This log entry collects the mean nearest-neighbour distance and density of 11 crystals of space group R-3m, calculated at the PBEsol level in GPAW. The column for mean atomic mass is fixed by each formula and was not calculated.

<table>
<tr><th>crystal</th><th>mean atomic mass (u)</th><th>mean nearest-neighbour distance (Å)</th><th>density (g/cm³)</th></tr>
<tr><td>Na4TiSiF12</td><td>22</td><td>1.9793</td><td>2.9</td></tr>
<tr><td>GeB4</td><td>23</td><td>1.8564</td><td>4.1</td></tr>
<tr><td>NaInS2</td><td>50</td><td>2.6913</td><td>4.1</td></tr>
<tr><td>K3Ag3As2</td><td>74</td><td>2.8699</td><td>4.6</td></tr>
<tr><td>CsAgH2</td><td>61</td><td>2.4057</td><td>6.1</td></tr>
<tr><td>GeSnO2</td><td>56</td><td>2.3942</td><td>6.5</td></tr>
<tr><td>Ba2ZrHfO6</td><td>64</td><td>2.2591</td><td>7.3</td></tr>
<tr><td>CuSn</td><td>91</td><td>2.7283</td><td>8.3</td></tr>
<tr><td>ZnNi</td><td>62</td><td>2.4947</td><td>8.9</td></tr>
<tr><td>FeRu</td><td>78</td><td>2.5669</td><td>10.7</td></tr>
<tr><td>AgW</td><td>146</td><td>2.7560</td><td>15.2</td></tr>
</table>

At the top of the range sits K3Ag3As2, with a mean nearest-neighbour distance of 2.8699 Å. GeB4 is at the bottom with 1.8564 Å. Sorting by mean atomic mass roughly sorts by mean nearest-neighbour distance as well, with a higher mean atomic mass usually meaning a larger mean nearest-neighbour distance. Not every pair follows the tendency. The mean atomic mass of Ba2ZrHfO6 is higher than that of NaInS2 (64 u versus 50 u), while its mean nearest-neighbour distance of 2.2591 Å is smaller than the 2.6913 Å of NaInS2.